# Table of maximum atomic spin moment, density of states near the Fermi level and work function for films that contain manganese

We consider 16 films that contain manganese. Their maximum atomic spin moment, density of states near the Fermi level and work function were computed in CP2K at the LDA level and are listed below. Before these calculations, all structures were relaxed with PBEsol.

| crystal | crystal structure | film | max. spin moment of an atom (μB) | DOS within 0.2 eV of the Fermi level (states/eV per atom) | work function (eV) |
|---|---|---|---|---|---|
| Mn2Fe3(100) | C2/m | 5.7 Å | 2.9 | 1.4 | 3.42 |
| MnGe(001) | P2_13 | 4.7 Å | 3.2 | 0.6 | 4.20 |
| MgMnGe(100) | P4/nmm | 9.6 Å | 3.3 | 0.7 | 4.24 |
| MnCo2Sb(110) | Heusler | 4.2 Å | 3.8 | 1.3 | 4.26 |
| Mn3Sn(0001) | P6_3/mmc | 8.5 Å | 3.2 | 1.1 | 4.43 |
| MnGaNi2(100) | I4/mmm | 5.6 Å | 4.2 | 0.7 | 4.46 |
| Mn2ZnAl(110) | P4/mmm | 7.7 Å | 3.4 | 0.9 | 4.47 |
| MnNi2Sn(110) | Heusler | 8.4 Å | 4.1 | 0.6 | 4.52 |
| MnZn(110) | CsCl type | 4.2 Å | 3.5 | 1.4 | 4.56 |
| MnCdSeS(11-20) | R3m | 7.6 Å | 4.6 | 0.2 | 4.56 |
| MgMn2InGe2(100) | – | 8 Å, In at the surface | 3.3 | 0.6 | 4.64 |
| MnAlCo2(110) | Heusler | 4.0 Å | 3.0 | 1.4 | 4.66 |
| MnCo2Si(110) | Heusler | 5.9 Å | 3.7 | 0.9 | 4.67 |
| MnAl(101) | P4/mmm | 8.5 Å | 3.1 | 0.8 | 4.71 |
| LaMn2Si2(101) | I4/mmm | 11.1 Å | 3.1 | 0.8 | 4.78 |
| MnS2(001) | Fd-3m | 9.3 Å | 3.0 | 0.4 | 5.43 |

Knowing the density of states near the Fermi level of a crystal in this table does not tell us much about its work function.